# Calculated values of band gap and density across crystals that contain tin

Using PBE+D3(BJ) as implemented in VASP 6.6.1, we computed the band gap and density of 13 crystals that contain tin. The table below summarizes these values. The mean atomic mass listed here is fixed by the formula and is therefore not an outcome of the calculations.

<table>
<tr><th>crystal</th><th>structure</th><th>band gap (eV)</th><th>density (g/cm³)</th><th>mean atomic mass (u)</th></tr>
<tr><td>SnTe</td><td>P4/mmm</td><td>0.00</td><td>7</td><td>123.2</td></tr>
<tr><td>Sn3Se</td><td>Fm-3m</td><td>0.00</td><td>7</td><td>108.8</td></tr>
<tr><td>SnPb3O4</td><td>Pmm2</td><td>0.80</td><td>9</td><td>100.5</td></tr>
<tr><td>Sn8Se7</td><td>P1</td><td>1.10</td><td>6</td><td>100.2</td></tr>
<tr><td>SnSe</td><td>P2_1/m</td><td>0.42</td><td>6</td><td>98.8</td></tr>
<tr><td>CsSnBr3</td><td>cubic perovskite</td><td>0.43</td><td>4</td><td>98.3</td></tr>
<tr><td>SnSe2</td><td>P6_3mc</td><td>0.16</td><td>6</td><td>92.2</td></tr>
<tr><td>CoSn</td><td>P6/mmm</td><td>0.00</td><td>9</td><td>88.8</td></tr>
<tr><td>Sn5Se8S2</td><td>Cm</td><td>0.66</td><td>6</td><td>86.0</td></tr>
<tr><td>Sn2SeO</td><td>R-3m</td><td>0.00</td><td>7</td><td>83.1</td></tr>
<tr><td>Cu2ZnSnS4</td><td>I-4</td><td>0.18</td><td>5</td><td>54.9</td></tr>
<tr><td>SnO2</td><td>P-3m1</td><td>1.86</td><td>6</td><td>50.2</td></tr>
<tr><td>SnH3</td><td>ReO3 type</td><td>0.00</td><td>3</td><td>30.4</td></tr>
</table>

Sorting the crystals by density brings no visible order to their band gap. Averaged over the 3 crystals that contain oxygen, the band gap is 0.89 eV, compared with 0.29 eV for the remaining ones. It is usual for PBE+D3(BJ) to give band gaps that are smaller than those found by measurement.